This table summarises the band gap and effective hole mass of 8 crystals of space group R3. Each value comes from an LDA calculation run in GPAW. Before these calculations, all structures had been relaxed with PBEsol.

```
crystal    band gap (eV)  hole mass (mₑ)
Ga7As3P4             1.1            0.15
Sc2AlGaS6            1.4            0.40
Al2Te3               0.6            0.40
AlGa2N3              2.7            0.53
Os4Si3Ge             0.4            1.05
CsCdP3O6             3.1            1.08
Y2ScAlO6             4.5            1.76
Mg2SiGeO6            4.6            2.19
```

In terms of effective hole mass, the extremes are Mg2SiGeO6 (2.19 mₑ) and Ga7As3P4 (0.15 mₑ). As a rule, though not in every case, the band gap is larger where the effective hole mass is larger. The tendency does not hold for Os4Si3Ge and Sc2AlGaS6. The effective hole mass is 1.05 mₑ for Os4Si3Ge and 0.40 mₑ for Sc2AlGaS6, while the band gap is 0.4 eV and 1.4 eV respectively, so the band gap of Os4Si3Ge is smaller. The mean effective hole mass is 1.68 mₑ among the 3 crystals that contain oxygen and 0.51 mₑ among the rest. Measured band gaps are usually larger than those obtained with LDA. Some of the crystals considered here exist only on paper, and the calculations do not show which of them can be made.